## Table of density of states near the Fermi level and net spin moment per atom: crystals of space group P4/mmm that contain platinum

For 10 crystals of space group P4/mmm that contain platinum, density of states near the Fermi level and net spin moment per atom were calculated with PBEsol in FLEUR, and the table gives the results. The structures used here had been relaxed with PBE.

\begin{tabular}{lrr}
\hline
crystal & DOS within 0.2 eV of the Fermi level (states/eV per atom) & net moment per atom (μB) \\
\hline
MnNi6Pt & 1.506 & 0.88 \\
NiPt2Ru & 1.425 & 0.12 \\
FeNi6Pt & 1.268 & 0.86 \\
Fe2Co2NiPt & 0.920 & 1.70 \\
Fe4Co3Pt & 0.913 & 2.10 \\
MnFePt6 & 0.848 & 1.10 \\
FeNiPt2 & 0.828 & 1.19 \\
Fe5Co3Pt2 & 0.755 & 2.03 \\
MnFePt2 & 0.703 & 1.89 \\
Fe6CoPt & 0.612 & 2.30 \\
\hline
\end{tabular}

Net spin moment per atom ranges from 0.12 μB for NiPt2Ru to 2.30 μB for Fe6CoPt. Broadly, net spin moment per atom falls as density of states near the Fermi level rises. The tendency fails for Fe2Co2NiPt and MnFePt6: density of states near the Fermi level 0.920 states/eV per atom against 0.848 states/eV per atom, net spin moment per atom 1.70 μB against 1.10 μB. The crystal with the higher density of states near the Fermi level, Fe2Co2NiPt, has the larger net spin moment per atom.